### Poisson's ratio, band gap and Young's modulus of crystals that contain indium

Here we compare 11 crystals that contain indium. For each one the table gives the Poisson's ratio, band gap and Young's modulus. The values come from r2SCAN calculations in the unnamed plane-wave code. Calculations like these leave open whether each crystal can actually be made. A few may exist only on paper.

```
crystal              Poisson's ratio  band gap (eV)  Young's modulus (GPa)
AlIn2Sb3 (P-3m1)               0.371            0.0                   44.8
InAgTeSe (Pmm2)                0.366            0.0                   37.1
MnInNiRh (Pmmm)                0.330            0.0                  160.4
GaInS2 (P4/mmm)                0.316            0.0                   76.4
ScInSi2O7 (C2)                 0.314            4.3                  191.6
ScAlGaInO6 (R3)                0.299            3.8                  251.4
Ga2InN3 (Imm2)                 0.283            1.1                  226.8
GaIn3As2P2 (Amm2)              0.275            0.5                   88.9
AlGaIn2As2P2 (Fmm2)            0.268            1.2                   99.2
Sc2InN3 (Immm)                 0.231            1.5                  327.2
Sc2AlInN4 (Pmmm)               0.214            1.3                  365.9
```

The mean band gap is 2.7 eV for the 4 crystals that contain scandium and 0.4 eV for all others. The table shows a trend. The Young's modulus is usually higher in crystals whose band gap is larger. An exception is ScInSi2O7 against Sc2AlInN4. Its band gap is larger (4.3 eV against 1.3 eV), yet its Young's modulus is lower (191.6 GPa against 365.9 GPa).